**Density of states near the Fermi level, product of resistivity and mean free path and lattice parameter a for crystals of space group P-62m**

Using r2SCAN as implemented in the unnamed code, the density of states near the Fermi level, product of resistivity and mean free path and lattice parameter a were calculated for 11 crystals of space group P-62m. The results are shown below. The mean atomic mass is taken from the formula, not computed in the calculations.

```
crystal,DOS within 0.2 eV of the Fermi level (states/eV per atom),resistivity × mean free path (×10⁻¹⁶ Ω m²),mean atomic mass (u),a (Å)
PtRu2,1.2,6.126,132.41,4.735
NiRu2,1.1,6.967,86.94,4.584
AlCu5,0.3,8.200,57.45,4.432
CoRu2,1.2,8.442,87.02,4.561
AlAu5,0.3,10.259,168.64,5.032
AlAg5,0.3,10.935,94.39,4.983
ScTa5,1.1,14.685,158.28,5.193
TaC,0.6,15.383,96.48,5.291
TaAs,0.3,28.841,127.94,6.465
TaN,0.1,36.075,97.48,5.200
TiO,0.1,54.233,31.93,4.981
```

- In this set, no crystal has a product of resistivity and mean free path above that of TiO (54.233 ×10⁻¹⁶ Ω m²), and none has one below that of PtRu2 (6.126 ×10⁻¹⁶ Ω m²).
- On the whole, the product of resistivity and mean free path decreases as the density of states near the Fermi level increases.
- Check ScTa5 and AlCu5 for yourself. ScTa5 has the higher density of states near the Fermi level (1.1 states/eV per atom, against 0.3 states/eV per atom for AlCu5), yet its product of resistivity and mean free path (14.685 ×10⁻¹⁶ Ω m²) is larger than that of AlCu5 (8.200 ×10⁻¹⁶ Ω m²).
- Averaged over the 3 crystals that contain ruthenium, the product of resistivity and mean free path is 7.178 ×10⁻¹⁶ Ω m², against 22.326 ×10⁻¹⁶ Ω m² for the remaining crystals.
- In the series AlCu5 8.200 ×10⁻¹⁶ Ω m², AlAg5 10.935 ×10⁻¹⁶ Ω m², AlAu5 10.259 ×10⁻¹⁶ Ω m², only one element changes, but the product of resistivity and mean free path neither rises nor falls all the way.